Crystals of two elements: formation energy, mean nearest-neighbour distance and density

The table below lists 17 crystals of two elements with their formation energy, mean nearest-neighbour distance and density. All values were calculated with MACE-MPA-0 in MACE 0.3.16.

| crystal | structure | formation energy (eV/atom) | mean nearest-neighbour distance (Å) | density (g/cm³) |
|---|---|---|---|---|
| MnBi | NiAs type | 0.1487 | 2.852 | 9.7 |
| CoSi | zinc blende | 0.3721 | 2.222 | 4.3 |
| W4N3 | I4/mmm | -0.0712 | 2.136 | 16.7 |
| Zr3Ga2 | P4/mbm | -0.5506 | 2.721 | 6.8 |
| Ge7Sn | Cm | 0.0233 | 2.498 | 5.2 |
| Ge3Sn2 | C2/m | 0.0523 | 2.556 | 5.4 |
| CoW3 | Fm-3m | 0.2295 | 2.680 | 17.1 |
| HfRe2 | P6_3/mmc | -0.4027 | 2.745 | 17.6 |
| NiB | Cmcm | -0.2500 | 1.927 | 7.3 |
| CoRh3 | Cu3Au type | 0.0522 | 2.681 | 11.2 |
| Ga2Cu3 | R-3m | -0.0112 | 2.492 | 8.1 |
| Si5C3 | P3m1 | 0.0682 | 1.904 | 3.0 |
| Rh3Te4 | C2/m | -0.4237 | 2.679 | 8.5 |
| Ag8S | F-43m | 0.2374 | 2.662 | 7.8 |
| SiSn | P3m1 | 0.1502 | 2.533 | 4.5 |
| CeO2 | rutile | -3.5092 | 2.253 | 6.0 |
| AuSn4 | Ccce | -0.0760 | 2.906 | 8.5 |

We do not see any clear link between density and formation energy for these crystals. The highest formation energy in the table belongs to CoSi (0.3721 eV/atom). The lowest formation energy belongs to CeO2 (-3.5092 eV/atom).